### Computed Fermi velocity and density of states near the Fermi level of crystals that contain carbon

The table lists the Fermi velocity and density of states near the Fermi level of 7 crystals that contain carbon, which we calculate with PBE in VASP. We take the crystal structures as relaxed with r2SCAN and do not relax them again. The mean atomic mass does not come from the calculations but follows from the formula.

```json
[
  {"crystal": "ScNbCS (R3m)", "mean atomic mass (u)": 45.5, "mean Fermi velocity (×10⁵ m/s)": 3.097, "DOS within 0.2 eV of the Fermi level (states/eV per atom)": 0.305},
  {"crystal": "TaC (rock salt)", "mean atomic mass (u)": 96.5, "mean Fermi velocity (×10⁵ m/s)": 9.534, "DOS within 0.2 eV of the Fermi level (states/eV per atom)": 0.318},
  {"crystal": "W2SiC (R-3m)", "mean atomic mass (u)": 101.9, "mean Fermi velocity (×10⁵ m/s)": 4.988, "DOS within 0.2 eV of the Fermi level (states/eV per atom)": 0.557},
  {"crystal": "TiTaC (R3m)", "mean atomic mass (u)": 80.3, "mean Fermi velocity (×10⁵ m/s)": 3.556, "DOS within 0.2 eV of the Fermi level (states/eV per atom)": 0.684},
  {"crystal": "TiMoC (R3m)", "mean atomic mass (u)": 51.9, "mean Fermi velocity (×10⁵ m/s)": 2.563, "DOS within 0.2 eV of the Fermi level (states/eV per atom)": 0.742},
  {"crystal": "TiNbC (R3m)", "mean atomic mass (u)": 50.9, "mean Fermi velocity (×10⁵ m/s)": 3.224, "DOS within 0.2 eV of the Fermi level (states/eV per atom)": 0.757},
  {"crystal": "TiVC (R3m)", "mean atomic mass (u)": 36.9, "mean Fermi velocity (×10⁵ m/s)": 2.661, "DOS within 0.2 eV of the Fermi level (states/eV per atom)": 0.883}
]
```

Crystals with a higher Fermi velocity mostly have a higher mean atomic mass as well. One exception involves ScNbCS and TiMoC. The Fermi velocity of ScNbCS is higher (3.097 ×10⁵ m/s against 2.563 ×10⁵ m/s), but its mean atomic mass is lower (45.5 u against 51.9 u). Splitting the table, we find a mean Fermi velocity of 3.001 ×10⁵ m/s for the 4 crystals that contain titanium and of 5.873 ×10⁵ m/s for all others. The Fermi velocity grows at every step of the series TiVC 2.661 ×10⁵ m/s, TiNbC 3.224 ×10⁵ m/s, TiTaC 3.556 ×10⁵ m/s. The Fermi velocity reaches its maximum for TaC (9.534 ×10⁵ m/s) and its minimum for TiMoC (2.563 ×10⁵ m/s).